The following table gives the effective electron mass and band gap of 10 crystals of three elements, as calculated with revTPSS in VASP. The calculations used structures that had previously been relaxed with r2SCAN+D3(BJ).

| crystal | structure | electron mass (mₑ) | band gap (eV) |
|---|---|---|---|
| InB5N6 | P-62m | 0.995 | 3.24 |
| Li2TeO3 | Cmm2 | 0.853 | 2.73 |
| Ag2TeO3 | Pma2 | 0.721 | 1.39 |
| Hg2TeO3 | Pma2 | 0.659 | 2.07 |
| AuBiF4 | Cmmm | 0.658 | 0.46 |
| MgSn3O4 | P4mm | 0.445 | 0.95 |
| CdSnS2 | R3m | 0.421 | 0.84 |
| W4Se5S3 | P3m1 | 0.415 | 0.70 |
| MgSn3O4 | Pmm2 | 0.397 | 0.35 |
| Ga2TeSe | P6_3mc | 0.127 | 0.68 |

The largest effective electron mass in the table was found for InB5N6 (0.995 mₑ), the smallest for Ga2TeSe (0.127 mₑ). In most cases, a larger effective electron mass was accompanied by a larger band gap. This did not hold for AuBiF4 and CdSnS2. The effective electron mass of AuBiF4, 0.658 mₑ, exceeded that of CdSnS2, 0.421 mₑ, but the band gap of AuBiF4 was smaller, at 0.46 eV against 0.84 eV.